### Table of formation energy, density, volume per atom and density of states near the Fermi level for crystals that contain titanium

Listed here are 11 crystals that contain titanium and their formation energy, density, volume per atom and density of states near the Fermi level, each value calculated by VASP with PBE. Calculations like these say nothing on whether all the crystals can be made. Some of them exist only on paper.

| crystal | structure | formation energy (eV/atom) | density (g/cm³) | volume per atom (Å³) | DOS within 0.2 eV of the Fermi level (states/eV per atom) |
|---|---|---|---|---|---|
| TiNiCu2 | F-43m | -0.15 | 7.627 | 12.7 | 0.912 |
| ZrTiCoSi2 | I-4m2 | -0.61 | 5.467 | 15.4 | 0.869 |
| Ti3TaSi3Ge | Pm | -0.62 | 6.514 | 15.3 | 0.557 |
| CaTiBePb2 | P4/nmm | 0.03 | 7.162 | 23.7 | 0.541 |
| Ti2NbPbO6 | R32 | -2.20 | 6.810 | 12.0 | 0.516 |
| HfTiGe2 | Pmma | -0.45 | 8.742 | 17.6 | 0.496 |
| TiNb2CN2 | I4mm | -1.11 | 7.136 | 10.6 | 0.413 |
| Ti2WC3 | I4/mmm | -0.62 | 8.538 | 10.2 | 0.357 |
| TiTa2Nb2C5 | Cm | -0.72 | 9.848 | 11.1 | 0.310 |
| Ca2TiCrO6 | P4/mmm | -2.73 | 4.065 | 11.3 | 0.309 |
| TiTa2Si4Ge2 | C2 | -0.42 | 8.166 | 15.1 | 0.256 |

- CaTiBePb2 has the largest volume per atom at 23.7 Å³. Ti2WC3 has the smallest volume per atom at 10.2 Å³.
- Formation energy tends to be higher where volume per atom is larger.
- Ti2NbPbO6 and Ti2WC3 go against this: Ti2NbPbO6 has the larger volume per atom (12.0 Å³ against 10.2 Å³) but the lower formation energy (-2.20 eV/atom against -0.62 eV/atom).